The table lists the mean nearest-neighbour distance and maximum zone-centre phonon frequency without LO shift of 14 crystals of two elements, calculated at the revPBE level with GPAW.

| crystal | mean nearest-neighbour distance (Å) | max. phonon at Γ, no LO shift (cm⁻¹) |
|---|---|---|
| VB2 (P6/mmm) | 1.9301 | 908.5 |
| ScF3 (ReO3 type) | 2.0461 | 405.9 |
| SnO2 (P4_2/nmc) | 2.0463 | 679.9 |
| VO2 (fluorite) | 2.0749 | 536.7 |
| TaN (rock salt) | 2.2168 | 387.0 |
| BSb (zinc blende) | 2.2904 | 577.6 |
| NbP (I4_1md) | 2.5484 | 378.0 |
| CuRu (P4/mmm) | 2.5678 | 234.2 |
| VAl2 (P6/mmm) | 2.5923 | 391.4 |
| AlPd (CsCl type) | 2.6795 | 220.7 |
| AlSb (zinc blende) | 2.7092 | 301.3 |
| IrRu (P4/mmm) | 2.7165 | 165.9 |
| GePb (zinc blende) | 2.8075 | 164.5 |
| InSb (zinc blende) | 2.8866 | 162.2 |

- Of all entries, VB2 shows the highest maximum zone-centre phonon frequency without LO shift, 908.5 cm⁻¹, whereas the maximum zone-centre phonon frequency without LO shift of InSb, 162.2 cm⁻¹, is the lowest.
- Crystals with a larger mean nearest-neighbour distance tend to have a lower maximum zone-centre phonon frequency without LO shift.
- One departure from the trend concerns BSb and ScF3: the mean nearest-neighbour distance of BSb is larger (2.2904 Å versus 2.0461 Å), yet its maximum zone-centre phonon frequency without LO shift (577.6 cm⁻¹) is higher than that of ScF3 (405.9 cm⁻¹).
- Similarly, VAl2 and NbP depart from the trend: although the mean nearest-neighbour distance of VAl2 is larger (2.5923 Å compared with 2.5484 Å), its maximum zone-centre phonon frequency without LO shift is higher (391.4 cm⁻¹ versus 378.0 cm⁻¹).
- Crystals that contain vanadium, 3 in number, show a mean maximum zone-centre phonon frequency without LO shift of 612.2 cm⁻¹, whereas the others show a mean of 334.3 cm⁻¹.